Bulk modulus and elastic constant C11 of crystals with the Heusler structure

The table lists the bulk modulus and elastic constant C11 of 10 crystals with the Heusler structure, calculated with PBEsol in VASP.

| crystal | bulk modulus (GPa) | C11 (GPa) |
|---|---|---|
| Cs2IBr | 14 | 26.91 |
| Li2CdPb | 37 | 47.08 |
| Li2CdSn | 41 | 48.12 |
| Li2CdGe | 45 | 52.13 |
| YAu2Sn | 104 | 111.85 |
| TiInAg2 | 120 | 123.16 |
| ZrZnAg2 | 125 | 135.17 |
| Ti2CrPt | 204 | 353.69 |
| TiNbMo2 | 210 | 317.80 |
| RuWMo2 | 298 | 394.98 |

The bulk modulus tends to increase with the elastic constant C11: crystals whose elastic constant C11 is higher mostly have a higher bulk modulus. Compared with TiNbMo2, Ti2CrPt has a higher elastic constant C11 (353.69 GPa against 317.80 GPa) and nevertheless a lower bulk modulus (204 GPa against 210 GPa). Descending the group in the series Li2CdGe 52.13 GPa, Li2CdSn 48.12 GPa, Li2CdPb 47.08 GPa lowers the elastic constant C11 at every step.